We calculated the mean nearest-neighbour distance and effective hole mass of 8 crystals that contain beryllium with rev-vdW-DF2 in VASP. The results are collected in the table below. The column with the mean atomic mass was not calculated. It is obtained from the formula of each crystal.

```
crystal     structure  mean nearest-neighbour distance (Å)  hole mass (mₑ)  mean atomic mass (u)
BePb4Se4S        I4mm                                2.633           0.388                 118.6
La2BeSb2Te      P-6m2                                2.756           0.439                 109.7
BePbS2           P3m1                                2.350           0.537                  70.1
BePbS2          P-6m2                                2.361           0.912                  70.1
Be2IBr3            Cm                                2.237           2.246                  64.1
Be2Br3Cl           Cm                                2.116           2.962                  48.9
Be2BrCl3           Cm                                2.061           3.323                  34.0
BeCl2            Ibam                                2.034           2.873                  26.6
```

The table shows a tendency for the mean atomic mass to decrease as the effective hole mass increases. Some crystals do not fit this tendency. Be2Br3Cl and BeCl2 do not follow this tendency. Be2Br3Cl has the larger effective hole mass (2.962 mₑ against 2.873 mₑ), but its mean atomic mass is higher (48.9 u against 26.6 u). For the 3 crystals that contain chlorine, the mean effective hole mass is 3.053 mₑ, compared with 0.904 mₑ for the others. Be2BrCl3 has the largest effective hole mass, 3.323 mₑ. BePb4Se4S has the smallest, 0.388 mₑ.